This table covers 19 films that contain cobalt. Its columns give the maximum atomic spin moment, work function and density of states near the Fermi level. The numbers come from RPBE calculations run in GPAW 26.7.0. The crystal structures were relaxed before these calculations. This was done with another method, PBEsol.

| crystal | crystal structure | film | max. spin moment of an atom (μB) | work function (eV) | DOS within 0.2 eV of the Fermi level (states/eV per atom) |
|---|---|---|---|---|---|
| Co3Cu2Si4(110) | – | 11 Å, Cu at the surface | 0.36 | 4.444 | 0.562 |
| AlCo3B2(010) | – | 11 Å, Al at the surface | 0.57 | 2.966 | 0.639 |
| MnFeCo2B4(010) | – | 8 Å, Mn at the surface | 2.83 | 4.397 | 0.680 |
| AlCo3Ag2(11-20) | – | 8 Å, Al at the surface | 1.78 | 4.154 | 0.719 |
| FeCoB2(010) | – | 8 Å, Fe at the surface | 2.04 | 4.289 | 0.761 |
| CoCu(10-10) | NiAs type | 4.3 Å | 1.71 | 3.708 | 0.791 |
| AlFeCo2(110) | – | 8 Å, Fe at the surface | 2.80 | 4.801 | 0.846 |
| Co3Cu2(001) | – | 9 Å, Cu at the surface | 1.65 | 4.385 | 0.950 |
| Co3CuAg2(11-20) | – | 8 Å, Cu at the surface | 1.80 | 4.123 | 0.952 |
| CoAg(11-20) | – | 8 Å, Ag at the surface | 1.79 | 3.997 | 1.000 |
| FeCoPt(100) | Imm2 | 5.3 Å | 3.00 | 4.351 | 1.011 |
| CoNiCu(100) | – | 12 Å, Co at the surface | 1.77 | 5.071 | 1.014 |
| Co3Ag2Pd(11-20) | – | 8 Å, Pd at the surface | 1.93 | 4.354 | 1.057 |
| AlCo3(111) | Cu3Au type | 4.1 Å | 1.51 | 4.201 | 1.080 |
| CoW(11-20) | WC type | 5.4 Å | 0.84 | 4.106 | 1.090 |
| ZnCo2Sn(110) | P4/mmm | 4.3 Å | 1.36 | 4.285 | 1.255 |
| CoIr2(0001) | CdI2 type | 12.7 Å | 1.63 | 5.245 | 1.284 |
| Co3Ru2(001) | – | 9 Å, Ru at the surface | 1.73 | 4.905 | 1.388 |
| Co6Ru(100) | C2/m | 3.9 Å | 1.80 | 3.856 | 1.571 |

We looked for a connection between the work function and the maximum atomic spin moment. In this table, none is clearly visible. Which crystal has the largest maximum atomic spin moment? The answer is FeCoPt(100), with 3.00 μB. The smallest maximum atomic spin moment is found for Co3Cu2Si4(110), with 0.36 μB. A similar work function does not mean a similar maximum atomic spin moment. FeCoPt(100) has 4.351 eV and ZnCo2Sn(110) has 4.285 eV. Yet their maximum atomic spin moment values are 3.00 μB and 1.36 μB. Take the 4 crystals that contain iron. Their maximum atomic spin moment averages 2.67 μB. The other crystals average 1.48 μB.